Listed below are 13 crystals that contain sulfur together with their band gaps, as calculated with LDA using GPAW with local orbitals. The mean atomic mass follows from the chemical formula, so it does not depend on the calculations. The band gaps from LDA usually underestimate the measured ones. Not all of these crystals are necessarily accessible in practice. The calculations do not address this, and some exist only on paper.

```
crystal           mean atomic mass (u)  band gap (eV)
ZnAlInS4 (I-4)                      48          2.191
HgPbS2 (R3m)                       118          0.633
ZnAlBiS4 (I-4)                      61          1.038
KTiSeS (Pmm2)                       49          0.000
FeCu2SnS4 (Fmm2)                    54          0.000
TiS (WC type)                       40          0.000
CdPbS2 (R3m)                        96          1.011
ZnPb2SeS2 (Cm)                     104          0.573
ZnPbS2 (R3m)                        84          0.431
ZnAlBS4 (I-4)                       33          2.957
ZnSn2SeS2 (Cm)                      74          0.200
ZnAlGaS4 (I-4)                      41          2.792
GaInS3 (Cm)                         56          0.880
```

In the series ZnPbS2 0.431 eV, CdPbS2 1.011 eV, HgPbS2 0.633 eV, one element is replaced by the next heavier member of its group, but the band gap does not change in one direction throughout. Knowing the band gap of a crystal in this table gives no clear indication of its mean atomic mass. Of the crystals in the table, 4 contain aluminium. Their mean band gap is 2.244 eV, against 0.414 eV for the others.